Maximum gap near the Fermi level and distance to the site's neighbours of silicon-doped crystals

Here are maximum gap near the Fermi level and distance to the site's neighbours for 19 silicon-doped crystals. Every value was calculated with r2SCAN, using the unnamed plane-wave code.

| crystal | crystal structure | defect | max. gap near the Fermi level (eV) | mean distance to neighbours (Å) |
|---|---|---|---|---|
| Ca2NCl | R-3m | Si-doped, cell of 28 atoms | 0.981 | 2.7728 |
| In4CuAg3Te8 | P-4 | Si-doped, cell of 32 atoms | 0.300 | 2.6788 |
| Al6Ge5 | R-3c | Si-doped, cell of 66 atoms | 0.656 | 2.5741 |
| AlInAsP | R3m | Si-doped, +3% biaxial strain in the (0001) plane, cell of 28 atoms | 1.299 | 2.5345 |
| ZnS | R3m | Si-doped, cell of 30 atoms | 1.465 | 2.4761 |
| Ga7InAs8 | Cm | Si-doped, cell of 32 atoms | 0.733 | 2.4246 |
| Ga3As2P | I-4m2 | Si-doped, cell of 30 atoms | 1.393 | 2.3769 |
| Al5GaAs2P4 | P3m1 | Si-doped, cell of 48 atoms | 1.568 | 2.3592 |
| GaInAsP | Cm | Si-doped, cell of 36 atoms | 0.784 | 2.3222 |
| Cu3PSe4 | Pmn2_1 | Si-doped, cell of 32 atoms | 0.445 | 2.2974 |
| Ga2InP3 | I-4m2 | Si-doped, cell of 30 atoms | 1.796 | 2.2827 |
| AlGa7N8 | Cm | Si-doped, cell of 48 atoms | 1.053 | 2.2475 |
| Cu2ZnSnS4 | I-4 | Si-doped, cell of 40 atoms | 0.659 | 2.1679 |
| InAg2BiS4 | Pmn2_1 | Si-doped, cell of 32 atoms | 1.089 | 2.1353 |
| BaLaAlS4 | P2_1/m | Si-doped, cell of 28 atoms | 2.200 | 2.1217 |
| YScAlInO6 | R3 | Si-doped, cell of 40 atoms | 3.455 | 1.8259 |
| AlGa2N3 | Imm2 | Si-doped, cell of 30 atoms | 3.089 | 1.7812 |
| Li2PNO2 | Cmc2_1 | Si-doped, cell of 36 atoms | 5.638 | 1.6741 |
| Mg2GeO4 | spinel | Si-doped, cell of 56 atoms | 4.279 | 1.6698 |

There is a tendency for distance to the site's neighbours and maximum gap near the Fermi level to move in opposite directions: where the distance to the site's neighbours is larger, the maximum gap near the Fermi level is usually smaller. Si-doped ZnS goes against this: its distance to the site's neighbours is larger than that of Si-doped Cu2ZnSnS4 (2.4761 Å against 2.1679 Å), yet its maximum gap near the Fermi level is larger, 1.465 eV against 0.659 eV.